# Density, bulk modulus and shear modulus of crystals that contain gallium

For 17 crystals that contain gallium, the density, bulk modulus and shear modulus were obtained from PET-OMAD-S calculations carried out in UPET, and the results are compiled below.

| crystal | density (g/cm³) | bulk modulus (GPa) | shear modulus (GPa) |
|---|---|---|---|
| AlGaCu10Hg4 (Cmmm) | 11.49 | 120 | 27.9 |
| Ga2In2AsN3 (Fmm2) | 6.38 | 117 | 53.0 |
| Ga3In5Te8 (C2) | 6.37 | 23 | 15.2 |
| Ga3BiAs2 (I-4m2) | 6.17 | 55 | 28.7 |
| GaAuSiSe4 (I-4) | 5.98 | 39 | 19.6 |
| AlGa4InN6 (P3m1) | 5.88 | 170 | 88.9 |
| AlGa3O6 (R3) | 5.85 | 218 | 104.8 |
| Ga2InAsP2 (P4mm) | 5.67 | 67 | 30.0 |
| Ga3In3Sb5As (Cm) | 5.64 | 47 | 22.7 |
| Al3Ga3In2As6N2 (C2) | 5.03 | 76 | 38.8 |
| AlGa5As6 (Cm) | 5.02 | 66 | 35.8 |
| Ga2HgS4 (I-4) | 5.00 | 39 | 22.2 |
| AlGaInAs3 (P3m1) | 4.91 | 60 | 30.5 |
| Al4GaIn2Sb7 (Imm2) | 4.90 | 47 | 24.9 |
| GaAlN2 (I-42d) | 4.74 | 188 | 106.7 |
| Al4GaIn2As7 (Imm2) | 4.55 | 62 | 31.6 |
| AlGa2AsP2 (Imm2) | 3.99 | 74 | 41.2 |

The densities range from 3.99 g/cm³ for AlGa2AsP2 to 11.49 g/cm³ for AlGaCu10Hg4. A clear connection between density and shear modulus cannot be established from these data.